Table of minimum optical phonon frequency, maximum zone-centre phonon frequency without LO shift and formation energy for crystals that contain aluminium

I ran PET-MAD-S 1.6 calculations in UPET 0.3.1 for 13 crystals that contain aluminium. The table gives their minimum optical phonon frequency, maximum zone-centre phonon frequency without LO shift and formation energy.

```json
[
  {"crystal": "InAlN2", "structure": "R3m", "min. optical phonon at Γ (cm⁻¹)": 149.57, "max. phonon at Γ, no LO shift (cm⁻¹)": 731.9, "formation energy (eV/atom)": -0.759},
  {"crystal": "AlGa2BN4", "structure": "Cm", "min. optical phonon at Γ (cm⁻¹)": 143.32, "max. phonon at Γ, no LO shift (cm⁻¹)": 833.0, "formation energy (eV/atom)": -0.841},
  {"crystal": "Ti4Al3", "structure": "P6_3/m", "min. optical phonon at Γ (cm⁻¹)": 132.30, "max. phonon at Γ, no LO shift (cm⁻¹)": 341.7, "formation energy (eV/atom)": -0.340},
  {"crystal": "LaAl3Ag", "structure": "I4mm", "min. optical phonon at Γ (cm⁻¹)": 81.31, "max. phonon at Γ, no LO shift (cm⁻¹)": 318.8, "formation energy (eV/atom)": -0.473},
  {"crystal": "AlAuSn2", "structure": "P-3m1", "min. optical phonon at Γ (cm⁻¹)": 80.42, "max. phonon at Γ, no LO shift (cm⁻¹)": 285.9, "formation energy (eV/atom)": -0.040},
  {"crystal": "Al2Sn", "structure": "Immm", "min. optical phonon at Γ (cm⁻¹)": 75.00, "max. phonon at Γ, no LO shift (cm⁻¹)": 284.2, "formation energy (eV/atom)": 0.220},
  {"crystal": "ZnAlPd4", "structure": "Pmn2_1", "min. optical phonon at Γ (cm⁻¹)": 73.68, "max. phonon at Γ, no LO shift (cm⁻¹)": 301.4, "formation energy (eV/atom)": -0.671},
  {"crystal": "Al4AsP3", "structure": "R3m", "min. optical phonon at Γ (cm⁻¹)": 71.10, "max. phonon at Γ, no LO shift (cm⁻¹)": 465.8, "formation energy (eV/atom)": -0.701},
  {"crystal": "Al2GaIn2As5", "structure": "Cm", "min. optical phonon at Γ (cm⁻¹)": 53.64, "max. phonon at Γ, no LO shift (cm⁻¹)": 352.6, "formation energy (eV/atom)": -0.476},
  {"crystal": "Al2Ga2InP5", "structure": "R3m", "min. optical phonon at Γ (cm⁻¹)": 49.91, "max. phonon at Γ, no LO shift (cm⁻¹)": 469.8, "formation energy (eV/atom)": -0.557},
  {"crystal": "Al6Sb3As2P", "structure": "Pm", "min. optical phonon at Γ (cm⁻¹)": 49.91, "max. phonon at Γ, no LO shift (cm⁻¹)": 391.0, "formation energy (eV/atom)": -0.405},
  {"crystal": "YAl4InN6", "structure": "P3m1", "min. optical phonon at Γ (cm⁻¹)": 41.81, "max. phonon at Γ, no LO shift (cm⁻¹)": 846.3, "formation energy (eV/atom)": -1.241},
  {"crystal": "AlGaIn2Sb4", "structure": "R3m", "min. optical phonon at Γ (cm⁻¹)": 30.68, "max. phonon at Γ, no LO shift (cm⁻¹)": 310.1, "formation energy (eV/atom)": -0.225}
]
```

The highest formation energy belongs to Al2Sn, with 0.220 eV/atom. The lowest belongs to YAl4InN6, with -1.241 eV/atom. Formation energy and maximum zone-centre phonon frequency without LO shift mostly move in opposite directions. Where the formation energy is higher, the maximum zone-centre phonon frequency without LO shift is usually lower.

Al6Sb3As2P is one case that doesn't fit. Its formation energy of -0.405 eV/atom is higher than the -0.671 eV/atom of ZnAlPd4. Its maximum zone-centre phonon frequency without LO shift of 391.0 cm⁻¹ is higher than the 301.4 cm⁻¹ of ZnAlPd4. Averaged over the 3 crystals that contain nitrogen, the formation energy is -0.947 eV/atom. For the rest it is -0.367 eV/atom.